What we had here were 12 crystals of space group P3m1, and for each of them we calculated the elastic constant C11, Young's modulus and minimum optical phonon frequency with PET-OMAD-S, using UPET 0.3.1.

| crystal | C11 (GPa) | Young's modulus (GPa) | min. optical phonon at Γ (cm⁻¹) |
|---|---|---|---|
| TaWMoN3 | 533.56 | 386 | 98 |
| Ta4VWC6 | 514.75 | 410 | 66 |
| HfMoPC | 323.55 | 303 | 144 |
| MoGeC2 | 293.74 | 121 | 51 |
| NbVSi | 197.01 | 92 | 192 |
| Ga3P2N | 160.64 | 125 | 67 |
| Zn3CuAg | 135.60 | 83 | 52 |
| Al6SbAs2P3 | 116.33 | 87 | 42 |
| Al2GaIn3As6 | 103.12 | 74 | 30 |
| Ga3In2AuAs6 | 93.40 | 52 | 22 |
| AlGa2Sb3 | 89.82 | 69 | 41 |
| CdSnPbSe3 | 81.95 | 61 | 52 |

Crystals whose elastic constant C11 was higher usually had a Young's modulus that was higher as well, with some exceptions. One exception was TaWMoN3 against Ta4VWC6. TaWMoN3 had the higher elastic constant C11 (533.56 GPa against 514.75 GPa), yet its Young's modulus was lower, 386 GPa against 410 GPa.